For 11 films with (11-20) faces that contain sulfur, ionisation energy, electron affinity and minimum direct gap were calculated with LDA, using Quantum ESPRESSO. The crystal structures were relaxed beforehand with PBE.

```
crystal            crystal structure                    film  ionisation energy (eV)  electron affinity (eV)  minimum direct gap (eV)
Ba2SO(11-20)                    P3m1                   4.6 Å                   4.039                     1.9                     2.14
Li4SeS(11-20)                   R-3m                   4.2 Å                   5.392                     2.3                     3.21
ZnBeTeS(11-20)                   R3m                   7.8 Å                   5.551                     3.7                     1.96
Mg2SeS(11-20)                    R3m                   8.3 Å                   6.454                     3.7                     2.77
Pb2SeS(11-20)                   R-3m                   8.6 Å                   4.970                     3.8                     1.25
Zn2SeS(11-20)                   P3m1                   7.9 Å                   6.245                     4.1                     2.16
Zn4CdTe2S3(11-20)                R3m                   8.3 Å                   5.764                     4.2                     1.55
Cd2TeS(11-20)                      –  8 Å, Te at the surface                   5.866                     4.2                     1.64
CdS(11-20)                  wurtzite                   8.4 Å                   6.337                     4.7                     1.64
Cd2SeS(11-20)                    R3m                   8.6 Å                   6.062                     4.7                     1.32
Hg2SeS(11-20)                   P3m1                   8.7 Å                   5.848                     5.1                     0.76
```

Of all crystals here, Li4SeS(11-20) has the largest minimum direct gap and Hg2SeS(11-20) the smallest. The minimum direct gap and the electron affinity tend to move in opposite directions: a larger minimum direct gap mostly comes with a smaller electron affinity. The trend fails for CdS(11-20) against Pb2SeS(11-20). Minimum direct gap: 1.64 eV and 1.25 eV. Electron affinity: 4.7 eV and 3.8 eV. So CdS(11-20) has the larger minimum direct gap, yet its electron affinity is larger. A further exception: Mg2SeS(11-20) has a larger minimum direct gap than Ba2SO(11-20), 2.77 eV against 2.14 eV, but its electron affinity is larger, 3.7 eV against 1.9 eV. Ba2SO(11-20) and Zn2SeS(11-20) have nearly the same minimum direct gap, 2.14 eV and 2.16 eV, but their electron affinity differs clearly: 1.9 eV against 4.1 eV.